### Lattice parameter c, density and formation energy of crystals of space group Cm

The table below lists the lattice parameter c, density and formation energy of 10 crystals of space group Cm, all calculated with SCAN+rVV10 in VASP.

```
crystal         c (Å)  density (g/cm³)  formation energy (eV/atom)
AlGa2InO6        4.91              5.8                     -2.2729
TiTeS            6.93              4.8                     -1.0490
Mg4TeS3          7.14              2.7                     -1.4682
Mg2TeS           7.36              3.2                     -1.2790
MgZn2Al3Sb3Te3   7.57              4.6                     -0.3784
Bi2TeSe2         7.24              7.5                     -0.2425
Mg4Te3S          7.62              3.5                     -1.1097
Li2MgSiSe3S      6.85              3.1                     -1.1765
MgCu2SiSe3S      6.60              4.5                     -0.6695
MgAu2SiSe3S      6.76              6.5                     -0.4699
```

Of the crystals in the table, Mg4Te3S has the largest lattice parameter c (7.62 Å) and AlGa2InO6 the smallest lattice parameter c (4.91 Å). In this table the density and the lattice parameter c show no clear relation to each other. Averaged over the 6 crystals that contain tellurium, the lattice parameter c is 7.31 Å. For the remaining crystals the mean is 6.28 Å. One caution: a calculation of this kind does not show that a crystal can be made. Some of the ones here exist only on paper.